Crystals of space group R32 that contain oxygen and their calculated mean nearest-neighbour distance and band gap

For 10 crystals of space group R32 that contain oxygen we calculated the mean nearest-neighbour distance and band gap with PBEsol, using the unnamed code, and the results are collected in the table below.

| crystal | mean nearest-neighbour distance (Å) | band gap (eV) |
|---|---|---|
| MnFeC2O6 | 1.4609 | 0.00 |
| BaAl2B2O7 | 1.5633 | 4.74 |
| SrSc2TiO6 | 1.9565 | 2.30 |
| LaAl2AsO6 | 1.9664 | 1.11 |
| CaSc2NbO6 | 1.9854 | 0.00 |
| Sc2NbPbO6 | 2.0079 | 0.00 |
| SrHfTi2O6 | 2.0116 | 0.00 |
| SrLaFe2O6 | 2.0357 | 0.00 |
| SrSc2HfO6 | 2.0362 | 2.89 |
| SrSc2ZrO6 | 2.0393 | 3.13 |

Within this table, the mean nearest-neighbour distance and the band gap show no clear relation to each other. SrLaFe2O6 and SrSc2ZrO6 differ little in mean nearest-neighbour distance, at 2.0357 Å and 2.0393 Å, but clearly in band gap, at 0.00 eV and 3.13 eV.